# Mean nearest-neighbour distance, effective electron mass, density and formation energy for crystals that contain nickel

Calculated values of mean nearest-neighbour distance, effective electron mass, density and formation energy are given below for 8 crystals that contain nickel. All calculations used LDA and were run in GPAW 26.7.0.

| crystal | mean nearest-neighbour distance (Å) | electron mass (mₑ) | density (g/cm³) | formation energy (eV/atom) |
|---|---|---|---|---|
| HfNiSn (half-Heusler) | 2.59 | 0.496 | 11.08 | -0.7331 |
| HfNiGe (half-Heusler) | 2.48 | 0.600 | 10.90 | -0.8384 |
| HfNiSi (half-Heusler) | 2.46 | 0.595 | 9.62 | -0.8812 |
| YNiSb (half-Heusler) | 2.68 | 0.742 | 7.51 | -1.0001 |
| Y2Ni2SiTe (R3m) | 2.56 | 0.525 | 6.68 | -0.8905 |
| TiNiSi (half-Heusler) | 2.37 | 0.843 | 5.47 | -0.8522 |
| RbNiF3 (cubic perovskite) | 2.14 | 2.213 | 5.39 | -2.3141 |
| Li2NiH4 (I4/mmm) | 1.67 | 0.399 | 2.36 | -0.3648 |

Crystals whose formation energy is higher mostly show a smaller effective electron mass. Compare HfNiGe with Y2Ni2SiTe: formation energy -0.8384 eV/atom against -0.8905 eV/atom, effective electron mass 0.600 mₑ against 0.525 mₑ. Here the higher formation energy comes with a larger effective electron mass, contrary to the tendency. RbNiF3 shows the largest effective electron mass in the table, at 2.213 mₑ, whilst Li2NiH4 shows the smallest, at 0.399 mₑ.